In the following table, 11 crystals of space group P4/m are compared by their elastic constant C13, elastic constant C33 and band gap, as calculated with PBEsol in the unnamed code.

<table>
<tr><th>crystal</th><th>C13 (GPa)</th><th>C33 (GPa)</th><th>band gap (eV)</th></tr>
<tr><td>Li2TaNbO6</td><td>53</td><td>502</td><td>2.042</td></tr>
<tr><td>Li2WSiO6</td><td>84</td><td>488</td><td>1.690</td></tr>
<tr><td>Li2HfWO6</td><td>48</td><td>485</td><td>2.186</td></tr>
<tr><td>Li2WGeO6</td><td>76</td><td>474</td><td>1.693</td></tr>
<tr><td>Li2ZrWO6</td><td>49</td><td>469</td><td>2.153</td></tr>
<tr><td>Li2NbVO6</td><td>67</td><td>455</td><td>0.720</td></tr>
<tr><td>Li2WSnO6</td><td>61</td><td>452</td><td>2.240</td></tr>
<tr><td>Ti4NbRu5</td><td>141</td><td>435</td><td>0.000</td></tr>
<tr><td>ReMoS6</td><td>41</td><td>297</td><td>0.000</td></tr>
<tr><td>Ta2Ga3</td><td>145</td><td>199</td><td>0.000</td></tr>
<tr><td>Ta2In3</td><td>97</td><td>175</td><td>0.000</td></tr>
</table>

For the series Li2WSiO6 1.690 eV, Li2WGeO6 1.693 eV, Li2WSnO6 2.240 eV, whose members differ only in one element taken from successive periods of the same group, the band gap increases at every step. There is a general tendency for the elastic constant C33 to be higher when the band gap is larger.

Against this tendency, the elastic constant C33 of Li2WSnO6 is lower than that of Li2WSiO6, 452 GPa as opposed to 488 GPa, even though Li2WSnO6 has the larger band gap of the two (2.240 eV as opposed to 1.690 eV). For the 7 crystals that contain oxygen, the mean band gap comes to 1.818 eV, whereas the other crystals average 0.000 eV. In most cases, PBEsol gives band gaps smaller than the measured ones. From calculations alone, it cannot be told whether all of these crystals can be made, and a number of them exist only on paper.